# Table of density and mean nearest-neighbour distance for crystals of two elements

I calculated the density and mean nearest-neighbour distance for 15 crystals of two elements with PET-MAD-S 1.6+D3(BJ), using UPET 0.3.1, and list the results below. Unlike the other columns, the mean atomic mass is fixed by the formula.

| crystal | structure | mean atomic mass (u) | density (g/cm³) | mean nearest-neighbour distance (Å) |
|---|---|---|---|---|
| SnS2 | I-42d | 60.9 | 3.8 | 2.4049 |
| CdBr2 | fluorite | 90.7 | 5.5 | 2.9811 |
| SiO2 | P3_221 | 20.0 | 2.7 | 1.6113 |
| RbF | rock salt | 52.2 | 4.0 | 2.7961 |
| HfS2 | P2_1/m | 80.9 | 6.8 | 2.5553 |
| HCl | Cmc2_1 | 18.2 | 1.7 | 1.3086 |
| ScCl3 | R-3 | 37.8 | 2.4 | 2.4867 |
| TeBr4 | I4_1/amd | 89.4 | 4.4 | 2.6303 |
| ZrTe5 | Cmcm | 121.5 | 6.1 | 2.8829 |
| BaI2 | CdI2 type | 130.4 | 4.3 | 3.4417 |
| SnO2 | Pa-3 | 50.2 | 7.6 | 2.0771 |
| HfO2 | fluorite | 70.2 | 10.9 | 2.1836 |
| InBr3 | C2/m | 88.6 | 4.7 | 2.6878 |
| C5F4 | P2_1/c | 15.1 | 2.1 | 1.3399 |
| SnO2 | P6_222 | 50.2 | 3.7 | 1.9222 |

Crystals with a higher mean atomic mass mostly have a larger mean nearest-neighbour distance as well. The tendency does not hold for HfS2 and RbF. Although HfS2 has the higher mean atomic mass, 80.9 u compared with 52.2 u, its mean nearest-neighbour distance of 2.5553 Å is smaller than the 2.7961 Å of RbF.